The table below lists the change in volume per atom, density of states near the Fermi level and distance to the site's neighbours of 8 point defects in crystals that contain gallium, as calculated with PBEsol in VASP 6.6.1.

```
crystal    crystal structure                                             defect  change in volume (%)  DOS within 0.4 eV of the Fermi level (states/eV per atom)  mean distance to neighbours (Å)
SrGaAg2                 R-3m                                             25% Ca                  -2.2                                                        0.5                            3.446
MgSc2Ga2              P4/mbm                         Al-doped, cell of 30 atoms                  -1.1                                                        0.7                            2.830
SrAl2Ga2                C2/m                                           16.7% La                  -0.8                                                        0.3                            3.412
GaIn2Sb3                P3m1                         Hg-doped, cell of 24 atoms                  -0.6                                                        0.2                            2.760
GaAl3As4                C2/m  25% Se, −1.2% biaxial strain in the (11-20) plane                   0.4                                                        0.2                            2.737
Ti6AlGaC2             P4/mmm                                           16.7% Mg                   1.8                                                        0.7                            2.103
GaInSbN                 P3m1                                           11.1% Sn                   1.9                                                        0.2                            2.122
GaRu                  P4/mmm  12.5% In, −1.5% biaxial strain in the (001) plane                   2.2                                                        0.8                            2.674
```

At one end of the range lies SrGaAg2 with 25% Ca, whose distance to the site's neighbours of 3.446 Å is the largest in the table. At the other end lies Ti6AlGaC2 with 16.7% Mg, with 2.103 Å. If the crystals are compared pairwise, the one with the larger distance to the site's neighbours mostly has the smaller change in volume per atom. An exception to this is found in GaRu with 12.5% In and Ti6AlGaC2 with 16.7% Mg. The distance to the site's neighbours of GaRu with 12.5% In is larger (2.674 Å against 2.103 Å), yet its change in volume per atom is larger, at 2.2 % compared with 1.8 %.